**Crystals that contain sulfur: elastic constant C12, Poisson's ratio, elastic constant C44 and effective hole mass**

The values in the following table are elastic constant C12, Poisson's ratio, elastic constant C44 and effective hole mass for 6 crystals that contain sulfur, all computed with vdW-DF-cx in SIESTA 5.4.2.

| crystal | C12 (GPa) | Poisson's ratio | C44 (GPa) | hole mass (mₑ) |
|---|---|---|---|---|
| PbS (rock salt) | 12.2 | 0.267 | 18 | 0.1 |
| GaInS2 (P-6m2) | 28.2 | 0.262 | 12 | 0.3 |
| MgZn4Se2S3 (R3m) | 50.6 | 0.334 | 17 | 0.4 |
| MgHgS2 (R3m) | 51.0 | 0.392 | 12 | 0.3 |
| CaAl2S4 (spinel) | 71.3 | 0.417 | 31 | 1.8 |
| Sc2GaInS6 (R3) | 72.9 | 0.353 | 26 | 3.2 |

The largest effective hole mass in the table belongs to Sc2GaInS6 (3.2 mₑ), the smallest to PbS (0.1 mₑ). Crystals with a higher elastic constant C12 tend to have a larger effective hole mass as well, though not in every case. Compare MgHgS2 and MgZn4Se2S3: elastic constant C12 51.0 GPa and 50.6 GPa, effective hole mass 0.3 mₑ and 0.4 mₑ. Here the crystal with the higher elastic constant C12 has the smaller effective hole mass, against the trend.